The data set covers 8 crystals with the Heusler structure. For each of them the table gives the density of states near the Fermi level and lattice parameter a, calculated with r2SCAN in VASP 6.6.1.

| crystal | DOS within 0.2 eV of the Fermi level (states/eV per atom) | a (Å) |
|---|---|---|
| CaCdPd2 | 0.414 | 6.719 |
| V2RuW | 0.425 | 6.059 |
| CdCu2Pb | 0.291 | 6.615 |
| Al2NiRh | 0.581 | 5.864 |
| TiCo2Sn | 0.215 | 6.058 |
| LiNi2Si | 0.565 | 5.493 |
| FeNi2Si | 0.543 | 5.610 |
| Li2InSn | 0.250 | 6.766 |

Most crystals with a larger lattice parameter a come out with a lower density of states near the Fermi level. This does not hold for CaCdPd2 and TiCo2Sn: CaCdPd2 has the larger lattice parameter a of the two, 6.719 Å against 6.058 Å, and still the higher density of states near the Fermi level, 0.414 states/eV per atom against 0.215 states/eV per atom. For V2RuW I get a lattice parameter a of 6.059 Å and for TiCo2Sn one of 6.058 Å, nearly the same. The density of states near the Fermi level, however, is 0.425 states/eV per atom for V2RuW and 0.215 states/eV per atom for TiCo2Sn.